**Band gaps of crystals of space group P3m1 that contain oxygen**

Below are the band gaps of 6 crystals of space group P3m1 that contain oxygen. The values come from LDA calculations done in SIESTA, not from measurement. We did not relax the structures with the same method: that step was done with r2SCAN. No calculation was needed for the mean atomic mass, which is given by the formula.

```
crystal	band gap (eV)	mean atomic mass (u)
Zn2CuO3	0.0	40.4
MgZn2O3	1.4	33.8
Zr2HfPb3O9	3.0	75.1
Zn2CdO3	0.0	48.5
CaZn2O3	1.0	36.5
MgZnO2	2.5	30.4
```

The band gap does not follow the mean atomic mass in any clear way in this set.